Table of density of states near the Fermi level and maximum atomic spin moment for point defects in crystals that contain cobalt

Below are 12 point defects in crystals that contain cobalt, each with its density of states near the Fermi level and maximum atomic spin moment as calculated with PBEsol in GPAW.

```
crystal      crystal structure                                                       defect  DOS within 0.4 eV of the Fermi level (states/eV per atom)  max. spin moment of an atom (μB)
Fe2CoNi                 P4/mmm                                                       25% Au                                                       0.96                               2.5
Al9Co7                   Pm-3m  Co-on-Al antisite (next to 8 Al and 6 Co), cell of 32 atoms                                                       0.51                               0.1
Co                         fcc                                   Pb-doped, cell of 27 atoms                                                       1.11                               1.7
FeCoB2                    Amm2                                   Cr-doped, cell of 24 atoms                                                       0.76                               0.9
Co3Ru                 P6_3/mmc                                   Ir-doped, cell of 24 atoms                                                       1.41                               1.1
NbCo4Mo                  F-43m                                                       25% Fe                                                       1.42                               1.8
Co2NiS4                 spinel                                   Cr-doped, cell of 28 atoms                                                       0.52                               1.9
Al2CoNi                 P4/mmm                                   Ga-doped, cell of 32 atoms                                                       0.49                               0.5
Al2CoAg                 P4/mmm            12.5% Ge, −2.4% biaxial strain in the (001) plane                                                       0.42                               0.5
Fe3CoB4                   Amm2                   Fe vacancy (site 1 of 2), cell of 23 atoms                                                       0.67                               1.0
Fe5Co2NiPt2             P4/mmm                                                       20% Ag                                                       0.80                               2.8
Cs2CoF6                  Fm-3m                                   Ni-doped, cell of 36 atoms                                                       0.36                               0.8
```

The density of states near the Fermi level ranges from 0.36 states/eV per atom for Ni-doped Cs2CoF6 up to 1.42 states/eV per atom for NbCo4Mo with 25% Fe. Crystals with a higher density of states near the Fermi level mostly have a larger maximum atomic spin moment too.

Ni-doped Cs2CoF6 and the Co-on-Al antisite in Al9Co7 are one counterexample. The density of states near the Fermi level of the Co-on-Al antisite in Al9Co7 (0.51 states/eV per atom) is higher than that of Ni-doped Cs2CoF6 (0.36 states/eV per atom), but the maximum atomic spin moment of the Co-on-Al antisite in Al9Co7 (0.1 μB) is smaller than that of Ni-doped Cs2CoF6 (0.8 μB). Averaged over the 3 crystals that contain aluminium, the density of states near the Fermi level is 0.47 states/eV per atom. Over the remaining ones it is 0.89 states/eV per atom.